The following table presents calculated values of the density of states near the Fermi level and surface energy for 12 films that contain nickel. The calculations were performed in VASP 6.6.1 with PBEsol.

```json
[
  {"crystal": "CoNiSi2(010)", "crystal structure": "Pmc2_1", "film": "23.0 Å", "DOS within 0.2 eV of the Fermi level (states/eV per atom)": 0.392, "surface energy (J/m²)": 3.31},
  {"crystal": "NiPdSiGe(010)", "crystal structure": "Pmc2_1", "film": "5.9 Å", "DOS within 0.2 eV of the Fermi level (states/eV per atom)": 0.504, "surface energy (J/m²)": 1.82},
  {"crystal": "NiCuRu2(11-20)", "crystal structure": "R-3m", "film": "7.8 Å", "DOS within 0.2 eV of the Fermi level (states/eV per atom)": 1.501, "surface energy (J/m²)": 2.73},
  {"crystal": "Fe3CoNiPt(110)", "crystal structure": "P4mm", "film": "5.6 Å", "DOS within 0.2 eV of the Fermi level (states/eV per atom)": 0.905, "surface energy (J/m²)": 2.53},
  {"crystal": "Al3Ni2(10-11)", "crystal structure": "R-3m", "film": "4.7 Å", "DOS within 0.2 eV of the Fermi level (states/eV per atom)": 0.584, "surface energy (J/m²)": 1.68},
  {"crystal": "ZrNiGe2(100)", "crystal structure": "Pmn2_1", "film": "7.8 Å", "DOS within 0.2 eV of the Fermi level (states/eV per atom)": 0.465, "surface energy (J/m²)": 1.41},
  {"crystal": "LaNi2SiGe(110)", "crystal structure": "I4mm", "film": "8.2 Å", "DOS within 0.2 eV of the Fermi level (states/eV per atom)": 0.678, "surface energy (J/m²)": 1.50},
  {"crystal": "Fe2CoNiB2(110)", "crystal structure": "Fmm2", "film": "5.3 Å", "DOS within 0.2 eV of the Fermi level (states/eV per atom)": 0.833, "surface energy (J/m²)": 2.86},
  {"crystal": "LuAlNiRe(110)", "crystal structure": "F-43m", "film": "8.9 Å", "DOS within 0.2 eV of the Fermi level (states/eV per atom)": 1.039, "surface energy (J/m²)": 1.40},
  {"crystal": "KNi2Se2(101)", "crystal structure": "I4/mmm", "film": "11.1 Å", "DOS within 0.2 eV of the Fermi level (states/eV per atom)": 1.080, "surface energy (J/m²)": 0.46},
  {"crystal": "TiNiSi(100)", "crystal structure": "Pnma", "film": "6.1 Å", "DOS within 0.2 eV of the Fermi level (states/eV per atom)": 0.779, "surface energy (J/m²)": 2.90},
  {"crystal": "CoNiIrSi6(100)", "crystal structure": "Imm2", "film": "7.6 Å", "DOS within 0.2 eV of the Fermi level (states/eV per atom)": 0.438, "surface energy (J/m²)": 1.72}
]
```

There is no evident relation in this table between the density of states near the Fermi level of a crystal and its surface energy. The 5 crystals that contain silicon have a mean density of states near the Fermi level of 0.558 states/eV per atom, against 0.915 states/eV per atom for the remaining crystals. The density of states near the Fermi level ranges from 0.392 states/eV per atom for CoNiSi2(010) to 1.501 states/eV per atom for NiCuRu2(11-20).